Listed here are 14 point defects in crystals that contain indium with their substitution energy and density of states near the Fermi level, as calculated with r2SCAN in VASP.

```
crystal,crystal structure,defect,substitution energy (eV),DOS within 0.4 eV of the Fermi level (states/eV per atom)
LuInAu2,Heusler,"Ag-doped, cell of 32 atoms",0.64,0.34
Na3In2Ag,Fd-3m,"Au-doped, cell of 24 atoms",-0.66,0.33
In2AuSn2,C222,"Ag-doped, cell of 30 atoms",0.65,0.38
In2Ni3Se2,R-3m,"Pt-doped, cell of 28 atoms",-0.26,0.48
GaInTe2,R-3m,"Pd-doped, cell of 28 atoms",-0.08,0.35
BaIn9Ir2,P6/mmm,"Sn-doped, cell of 24 atoms",0.39,0.26
In,I4/mmm,"Bi-doped, cell of 32 atoms",0.23,0.40
InSnO4,I-4m2,"Ge-doped, cell of 30 atoms",0.13,0.93
InP,rock salt,"Ge-doped, cell of 32 atoms",0.85,0.44
ScInCu,P6_3/mmc,"Nb-doped, cell of 36 atoms",1.25,0.58
Hf2InN,P6_3/mmc,"Zr-doped, cell of 32 atoms",-0.15,0.34
In3As2N,P3m1,"O-doped, cell of 24 atoms",-3.15,0.10
Nb3In,Pm-3n,"Ge-doped, cell of 32 atoms",-1.13,1.19
ScZr2InN4,R3m,"Cd-doped, cell of 32 atoms",-0.07,0.18
```

I find the highest density of states near the Fermi level for Ge-doped Nb3In and the lowest for O-doped In3As2N, at 1.19 states/eV per atom and 0.10 states/eV per atom respectively. Between density of states near the Fermi level and substitution energy there is no evident link in these data. The defects are neutral, and their energies are for atoms exchanged with the pure elements.